## The volumes per atom of crystals that contain tungsten

Calculated with CHGNet 0.3.0+D3(BJ) in the chgnet package, the volumes per atom of 14 crystals that contain tungsten are set out below. The mean atomic mass requires no calculation, being determined by the formula.

```
crystal     structure  mean atomic mass (u)  volume per atom (Å³)
WMoSe4          P-6m2                  99.3                19.899
InCuW2O8           P2                  56.2                11.981
W3MoSe8          Imm2                 106.6                19.964
W3MoS8          P-6m2                  75.3                17.692
HfWO5              Cc                  63.2                12.489
WMoSe2S2         P3m1                  83.6                18.641
Sc3Ga3WO12         R3                  37.9                10.893
WSeS            P-6m2                  98.3                18.837
Sr2NiWO6         I4/m                  51.4                12.520
ScCuW2O8           P2                  50.3                11.645
WS2          P6_3/mmc                  82.7                17.759
Sc3Al3WO12         R3                  31.1                10.351
WSe2         P6_3/mmc                 113.9                20.044
WSeS              R3m                  98.3                18.490
```

At 20.044 Å³, the volume per atom of WSe2 is the largest in the table. The volume per atom of Sc3Al3WO12, at 10.351 Å³, is the smallest. The volumes per atom and mean atomic masses broadly rise together: crystals with a larger volume per atom mostly show a higher mean atomic mass. The tendency does not hold for WMoSe2S2 and WSeS (R3m). Here the crystal with the larger volume per atom, WMoSe2S2 (18.641 Å³ against 18.490 Å³), has the lower mean atomic mass (83.6 u against 98.3 u).